We calculated the density, lattice parameter a and formation energy of 8 crystals of space group P31m that contain arsenic with PBE, using Quantum ESPRESSO, and collected the results in the table below.

```
crystal      density (g/cm³)  a (Å)  formation energy (eV/atom)
PdReAs                  13.0  6.202                        0.39
Cd2BiAsTe6               6.5  7.179                       −0.06
Cd2BiAsSe6               6.0  6.705                       −0.18
B6Sb3AsP2                5.1  6.051                        0.18
AlGa2In3As6              5.0  7.284                       −0.28
GaIn5As3P3               4.9  7.321                       −0.24
Ga5InAs3P3               4.7  6.952                       −0.33
B6As2PN3                 4.2  5.152                        0.04
```

The largest lattice parameter a in the table belongs to GaIn5As3P3 (7.321 Å), and the smallest to B6As2PN3 (5.152 Å). On the whole, the lattice parameter a goes down as the formation energy goes up: where the formation energy is higher, the lattice parameter a is mostly smaller. The trend does not hold for PdReAs and B6As2PN3. The formation energy is 0.39 eV/atom for PdReAs and 0.04 eV/atom for B6As2PN3, while the lattice parameter a is 6.202 Å for PdReAs, which is larger than the 5.152 Å of B6As2PN3. The mean lattice parameter a is 7.186 Å for the group of 3 crystals that contain indium, against 6.258 Å outside that group. The densities may be slightly low, since PBE usually gives volumes slightly larger than measured.